**Sheets that contain chlorine: in-plane Young's modulus and electron affinity**

For 11 sheets that contain chlorine, the in-plane Young's modulus and electron affinity were calculated with r2SCAN, using VASP 6.6.1, and are given below.

```
crystal   in-plane Young's modulus (N/m)  electron affinity (eV)
ScFeCl6                               22                     6.5
CoCl2                                 40                     5.4
CrCl3                                 39                     4.9
ScTeCl                                42                     4.9
BiClO                                 94                     4.6
InCl3                                 21                     4.0
NbS2Cl2                               57                     4.0
GaInCl6                               25                     3.8
CdCl2                                 28                     3.7
ZnCl2                                 38                     2.8
Mg2BrCl3                              33                     2.6
```

No crystal in the table had an electron affinity above that of ScFeCl6, which was 6.5 eV, or below that of Mg2BrCl3, which was 2.6 eV. Sorting the crystals by electron affinity did not bring the in-plane Young's moduli into any clear order.